The table below lists the minimum direct gap, mean nearest-neighbour distance and effective electron mass of 13 crystals of space group I4mm, all of which were calculated with PBEsol in VASP.

```
crystal      minimum direct gap (eV)  mean nearest-neighbour distance (Å)  electron mass (mₑ)
Sr3ZrHfO7                       3.44                                2.182                0.52
LuYMgO4                         3.30                                1.998                0.51
ZrSnPb2O6                       2.61                                2.140                0.32
ZrGe2SnO6                       2.50                                2.055                0.57
Sr3TiSnO7                       2.26                                2.119                0.64
WGeO5                           2.21                                1.808                1.10
Ca3HfTiO7                       2.00                                2.062                0.65
Ba3HfTiO7                       1.96                                2.187                0.67
HfTiPb3O7                       1.64                                2.121                0.75
Ba2Ca2BiSbS                     0.44                                2.987                0.16
Sc3GaInN5                       0.40                                2.167                0.26
LuScInN3                        0.36                                2.266                0.23
Ba2Ca2BiPS                      0.32                                2.936                0.16
```

- The crystals ZrSnPb2O6 and HfTiPb3O7 show that a similar mean nearest-neighbour distance does not mean a similar effective electron mass, since their mean nearest-neighbour distance values are 2.140 Å and 2.121 Å but their effective electron mass values are 0.32 mₑ and 0.75 mₑ.
- There is a tendency in the table for a larger mean nearest-neighbour distance to go together with a smaller effective electron mass, even if not every crystal fits it.
- When Ba3HfTiO7 and LuYMgO4 are compared, the tendency is reversed: Ba3HfTiO7 has the larger mean nearest-neighbour distance, 2.187 Å against 1.998 Å, yet its effective electron mass is larger, 0.67 mₑ against 0.51 mₑ.
- If the table is split into the 9 crystals that contain oxygen and the others, the mean effective electron mass is 0.64 mₑ for the first group and 0.20 mₑ for the second.

However, such calculations say nothing about whether all of these crystals can be made, and some exist only as theoretical structures.